Point defects in crystals that contain tellurium and their defect formation energy, maximum gap near the Fermi level and maximum shift of a host atom

For 13 point defects in crystals that contain tellurium, the defect formation energy, maximum gap near the Fermi level and maximum shift of a host atom were obtained from PBEsol calculations carried out with the unnamed plane-wave code, and the results are collected in the following table.

| crystal | crystal structure | defect | defect formation energy (eV) | max. gap near the Fermi level (eV) | max. shift of a host atom (Å) |
|---|---|---|---|---|---|
| GeSb2Te4 | – | Te-on-Ge antisite, sheet, cell of 28 atoms | 0.673 | 0.27 | 1.0 |
| Cd3HgTe2SeS | Cm | Hg vacancy, cell of 31 atoms | 1.956 | 0.31 | 0.5 |
| Pb6Te2Se3S | P3m1 | S-on-Se antisite (site 1 of 3), cell of 48 atoms | 0.015 | 0.31 | 0.1 |
| Sc2GeTe3Se | Imm2 | Te vacancy (site 1 of 3), cell of 34 atoms | 2.039 | 0.35 | 2.0 |
| MgPbTeSe | R3m | Te-on-Pb antisite, cell of 28 atoms | 1.892 | 0.35 | 0.4 |
| MgZn5Te3Se3 | P3m1 | Mg-on-Te antisite (next to 3 Mg and 1 Zn), cell of 36 atoms | 3.627 | 0.53 | 0.3 |
| GeBi2Te4 | – | Bi-on-Te antisite (6-fold site), sheet, cell of 28 atoms | 1.314 | 0.57 | 0.1 |
| Zn2CdHg2Te5 | Imm2 | Te vacancy (next to 4 Zn), cell of 29 atoms | 3.067 | 0.61 | 1.6 |
| Cd4HgTe4Se | Imm2 | Te vacancy (next to 4 Cd), cell of 29 atoms | 2.493 | 0.75 | 0.8 |
| MgZn6Te7 | R3m | Te vacancy (site 3 of 7), cell of 41 atoms | 3.218 | 0.98 | 0.9 |
| WTe2 | – | Te vacancy, sheet, cell of 35 atoms | 2.443 | 1.01 | 0.3 |
| Zn2BeTeSe2 | P3m1 | Zn vacancy (next to 4 Se), cell of 23 atoms | 2.816 | 1.58 | 0.2 |
| MgZn2Te3 | Imm2 | Te vacancy (next to 2 Mg and 2 Zn), cell of 29 atoms | 3.003 | 1.60 | 0.9 |

Among the crystals in the table, the Te vacancy in MgZn2Te3 has the largest maximum gap near the Fermi level, at 1.60 eV, while the Te-on-Ge antisite in GeSb2Te4 has the smallest, at 0.27 eV. A larger maximum gap near the Fermi level is usually accompanied by a higher defect formation energy in this table.

Not every crystal fits. The Te vacancy in WTe2 has a larger maximum gap near the Fermi level than the Mg-on-Te antisite in MgZn5Te3Se3 (1.01 eV against 0.53 eV), but a lower defect formation energy (2.443 eV against 3.627 eV). The 5 crystals that contain zinc have a mean maximum gap near the Fermi level of 1.06 eV, compared with 0.49 eV for the others.

The defects are neutral, and their energies refer to atoms exchanged with the pure elements.